**Calculated densities of states near the Fermi level across crystals that contain tungsten**

We computed densities of states near the Fermi level with PBE in GPAW for 13 crystals that contain tungsten, and the table gives the results. The crystal structures had been relaxed beforehand, using r2SCAN. The mean atomic mass in the table is not a calculated result: it follows directly from the chemical formula.

```
crystal,structure,mean atomic mass (u),DOS within 0.2 eV of the Fermi level (states/eV per atom)
VWO5,I4mm,44.97,0.3
IrWO5,I4mm,65.15,0.5
WMo3N4,P-3m1,65.96,0.4
TiWSi2,Pmm2,71.97,0.4
HfWSi4,Cmmm,79.11,0.3
TaWSi4,Cmmm,79.52,0.2
ZrW2N3,Immm,83.49,0.5
WP,wurtzite,107.41,0.6
WAs2,C2/m,111.23,0.4
TiCuIrW,P4mm,121.87,0.7
W2C,P-31m,126.56,0.6
PtRhW6,P4/mmm,175.13,0.9
HfW,R-3m,181.17,1.3
```

As a rule, crystals with a higher mean atomic mass here also have a higher density of states near the Fermi level, though not every pair follows it. The tendency does not hold for TaWSi4 and IrWO5. The mean atomic mass is 79.52 u for TaWSi4 and 65.15 u for IrWO5, while the density of states near the Fermi level is 0.2 states/eV per atom and 0.5 states/eV per atom respectively, so the density of states near the Fermi level of TaWSi4 is lower. For the density of states near the Fermi level, the extremes are HfW (1.3 states/eV per atom) and TaWSi4 (0.2 states/eV per atom). Among the crystals that contain silicon, 3 in number, the mean density of states near the Fermi level is 0.3 states/eV per atom. For the other crystals it is 0.6 states/eV per atom.